The following 7 films that contain zinc were calculated with PBEsol in CP2K 2026.2, and the table reports their density of states near the Fermi level and work function. Structural relaxation was carried out beforehand with PBE, and the resulting structures were used without further change.

| crystal | crystal structure | film | DOS within 0.2 eV of the Fermi level (states/eV per atom) | work function (eV) |
|---|---|---|---|---|
| TiZnNiCu(110) | P4mm | 6.5 Å | 0.754 | 4.39 |
| Mn2ZnNi(110) | P4/mmm | 4.1 Å | 0.627 | 4.14 |
| ZnPtSn2(10-10) | P-3m1 | 7.6 Å | 0.610 | 4.25 |
| ZnAgPt2(110) | P4/mmm | 8.1 Å | 0.478 | 5.01 |
| ZnCuSeS(11-20) | P3m1 | 7.6 Å | 0.455 | 5.71 |
| Ca2ZnPt(010) | Amm2 | 4.2 Å | 0.364 | 2.66 |
| Li2ZnSi3(11-20) | P3m1 | 8.1 Å | 0.269 | 4.25 |

The work functions and densities of states near the Fermi level listed here do not follow each other in any evident way.